**Computed maximum atomic spin moment and band gap on the k-point mesh for crystals of space group R-3**

Calculations with r2SCAN in VASP have now been completed for 9 crystals of space group R-3, and the table presents the resulting maximum atomic spin moment and band gap on the k-point mesh. The structures used here were relaxed beforehand with PBE+U. Zero stands for any gap under 0.1 eV. The mean atomic mass is given by the composition and is therefore independent of the calculations reported here.

| crystal | mean atomic mass (u) | max. spin moment of an atom (μB) | gap on the k-point mesh (eV) |
|---|---|---|---|
| CrPtO3 | 59.01 | 2.97 | 0.00 |
| Ba2NiB6O12 | 28.10 | 1.73 | 3.28 |
| SrMn2Sb2O8 | 43.77 | 4.50 | 0.57 |
| Ca2NiB6O12 | 18.84 | 1.71 | 3.30 |
| NiHgC2O6 | 37.93 | 1.72 | 1.90 |
| NaCrPO4 | 24.28 | 3.76 | 0.17 |
| KMn8O13 | 31.21 | 3.87 | 0.00 |
| Sr2NiB6O12 | 23.37 | 1.72 | 3.29 |
| SrV3Mn4O12 | 32.61 | 3.82 | 0.00 |

The band gap on the k-point mesh decreases steadily along the series Ca2NiB6O12 3.30 eV, Sr2NiB6O12 3.29 eV, Ba2NiB6O12 3.28 eV, in which one element is replaced by the next heavier member of its group. On the whole, band gap on the k-point mesh and maximum atomic spin moment move in opposite directions across the table, although individual crystals depart from this. One departure from the trend concerns SrMn2Sb2O8 and CrPtO3. With a band gap on the k-point mesh of 0.57 eV, SrMn2Sb2O8 lies above CrPtO3 at 0.00 eV, but its maximum atomic spin moment, 4.50 μB, is larger than that of CrPtO3, 2.97 μB.